## Calculated density and volume per atom of crystals that contain titanium

For each of 11 crystals that contain titanium, the table shows the density and volume per atom. These figures were computed with PBE, using GPAW 26.7.0.

```
crystal,density (g/cm³),volume per atom (Å³)
TiCu2W (Pmm2),10.3,14.393
TiTaAl2Ru4 (P4/mmm),9.9,14.461
Hf3TiO8 (Amm2),8.9,11.074
HfTi3N4 (Pm-3m),7.6,10.277
TiAl2W (P4/mmm),7.5,15.831
TiZnGa2 (P4/mmm),6.8,15.354
TiGe2 (Immm),6.5,16.323
Ti3TaSi4 (Pmmm),6.0,15.048
Zr2Ti (P6_3/mmc),5.9,21.763
Ti2AlAs (Imm2),4.9,16.765
TiSi (I-4m2),3.9,16.021
```

Among these crystals, Zr2Ti has the largest volume per atom (21.763 Å³) and HfTi3N4 the smallest volume per atom (10.277 Å³). As a rule here, the density is lower in crystals whose volume per atom is larger.

TiCu2W and HfTi3N4 go against this. Although TiCu2W has the larger volume per atom of the two (14.393 Å³ and 10.277 Å³), its density of 10.3 g/cm³ is higher than the 7.6 g/cm³ of HfTi3N4. TiCu2W has the larger volume per atom, yet it is the denser of the two. The reason is that its atoms are heavier on average: 90 u against 47 u for HfTi3N4. TiAl2W and Ti3TaSi4 also go against the tendency. TiAl2W has the larger volume per atom (15.831 Å³ against 15.048 Å³), yet its density is higher than that of Ti3TaSi4: 7.5 g/cm³ against 6.0 g/cm³. Per atom, TiAl2W occupies more space than Ti3TaSi4. It is still the denser of the two, since its atoms weigh 71 u on average, while those of Ti3TaSi4 weigh 55 u. TiGe2 and TiSi have nearly the same volume per atom, 16.323 Å³ and 16.021 Å³, but clearly different densities: 6.5 g/cm³ and 3.9 g/cm³.